Point defects in crystals that contain boron: maximum gap near the Fermi level and change in volume per atom

For 10 point defects in crystals that contain boron, we calculated the maximum gap near the Fermi level and change in volume per atom with PBEsol as implemented in VASP.

| crystal | crystal structure | defect | max. gap near the Fermi level (eV) | change in volume (%) |
|---|---|---|---|---|
| BC2N | Pmm2 | Se-doped, cell of 32 atoms | 0.2 | 9.13 |
| BAs | zinc blende | Hg-doped, cell of 32 atoms | 0.7 | 4.96 |
| KBe2BO3F2 | R32 | Ba-doped, cell of 36 atoms | 5.7 | 3.23 |
| Al3BAs4 | Amm2 | Zn-doped, cell of 32 atoms | 0.8 | 2.19 |
| Mg3B2O6 | Pnnm | Ca-doped, cell of 44 atoms | 5.1 | 2.05 |
| BSb | zinc blende | Zn-doped, cell of 54 atoms | 0.5 | 1.66 |
| AlBN2 | P3m1 | 12.5% C, −1% biaxial strain in the (0001) plane | 3.2 | 1.05 |
| Al2B3N5 | Cm | Ge-doped, cell of 30 atoms | 2.5 | 0.50 |
| BN | Cmc2_1 | C-doped, +1.6% biaxial strain in the (11-20) plane, cell of 32 atoms | 4.4 | 0.17 |
| AlB2Sb2As | P3m1 | Sn-doped, cell of 24 atoms | 0.3 | −0.27 |

The maximum gap near the Fermi level does not follow the change in volume per atom in any clear way here. The change in volume per atom is largest for Se-doped BC2N and smallest for Sn-doped AlB2Sb2As.